Results for crystals of two elements: densities of states near the Fermi level

For 8 crystals of two elements, the table gives the densities of states near the Fermi level as calculated with PBE+D3(BJ) in CP2K. All structures used here had previously been relaxed with LDA. The mean atomic mass is not a result of the calculations but follows from the formula.

```
crystal  structure  mean atomic mass (u)  DOS within 0.2 eV of the Fermi level (states/eV per atom)
LiCd         Fd-3m                 59.67                                                        0.3
In4Ag3      I4/mmm                111.84                                                        0.3
Al5Ag         P2/m                 40.46                                                        0.3
Cu2Cl3        R-3c                 46.69                                                        0.6
Li2Cl3        R-3c                 24.05                                                        0.7
Na2Cl3        R-3c                 30.47                                                        0.8
Au2Cl3        R-3c                100.06                                                        0.9
Ag2Cl3        R-3c                 64.42                                                        1.0
```

The series Cu2Cl3 0.6 states/eV per atom, Ag2Cl3 1.0 states/eV per atom, Au2Cl3 0.9 states/eV per atom changes one element down a group, but the density of states near the Fermi level neither rises nor falls throughout. No clear relation between mean atomic mass and density of states near the Fermi level emerges from the table. The 5 crystals that contain chlorine have a mean density of states near the Fermi level of 0.8 states/eV per atom, the others one of 0.3 states/eV per atom.